For 10 crystals that contain indium, we compute the effective electron mass and effective hole mass with r2SCAN, using VASP, and collect the results in the table below.

```
crystal         structure  electron mass (mₑ)  hole mass (mₑ)
Ga3InSbAs3             Cm                0.03           0.064
In7As3P4              R3m                0.04           0.117
Al3Ga2InSb6            P1                0.16           0.156
Al5InSb4As2          P3m1                0.10           0.188
Al2GaInS6           P-6m2                0.15           0.242
In2Ag2TeS3             C2                0.11           0.288
ScInS2                R3m                0.37           0.316
Al3Ga2In3As2P6         P1                0.20           0.317
InCu7O4              C2/m                0.21           1.487
AlInCdO4              R3m                0.26           2.787
```

The effective electron mass ranges from 0.03 mₑ for Ga3InSbAs3 up to 0.37 mₑ for ScInS2. As a rule, the table shows a larger effective hole mass for crystals whose effective electron mass is larger.

Compared with In2Ag2TeS3, Al3Ga2InSb6 goes against the trend. It has a larger effective electron mass, 0.16 mₑ instead of 0.11 mₑ, and still its effective hole mass of 0.156 mₑ is smaller than the 0.288 mₑ of In2Ag2TeS3. For the effective electron mass, we find a mean of 0.09 mₑ among the 4 crystals that contain arsenic and a mean of 0.21 mₑ among the others.

Calculations of this kind do not show whether all of these crystals can be made, and some of them exist only on paper.